## Calculated density, net spin moment per atom and volume per atom for crystals that contain bromine

The table lists the density, net spin moment per atom and volume per atom of 9 crystals that contain bromine, calculated with PBE+D3(BJ) in GPAW 26.7.0.

| crystal | structure | density (g/cm³) | net moment per atom (μB) | volume per atom (Å³) |
|---|---|---|---|---|
| Ti2I2BrCl3 | Pm | 3.90 | 0.012 | 28.48 |
| TiBr3 | P6_3/mcm | 4.36 | 0.066 | 27.35 |
| NiBrCl | R3m | 4.52 | 0.667 | 21.34 |
| CrBr2 | rutile | 4.64 | 1.333 | 25.24 |
| VPBr | P3m1 | 4.76 | 0.333 | 18.81 |
| VPBr | P6_3mc | 4.93 | 0.146 | 18.15 |
| Fe2PBr | P4mm | 5.27 | 1.112 | 17.54 |
| TiIrBr6 | C2/c | 5.64 | 0.125 | 26.46 |
| TiIrBr6 | C2 | 5.65 | 0.125 | 26.41 |

The net spin moment per atom tends to be smaller where the volume per atom is larger. CrBr2 runs against this: its volume per atom is larger than that of VPBr (P6_3mc) (25.24 Å³ against 18.15 Å³), but its net spin moment per atom is larger (1.333 μB against 0.146 μB).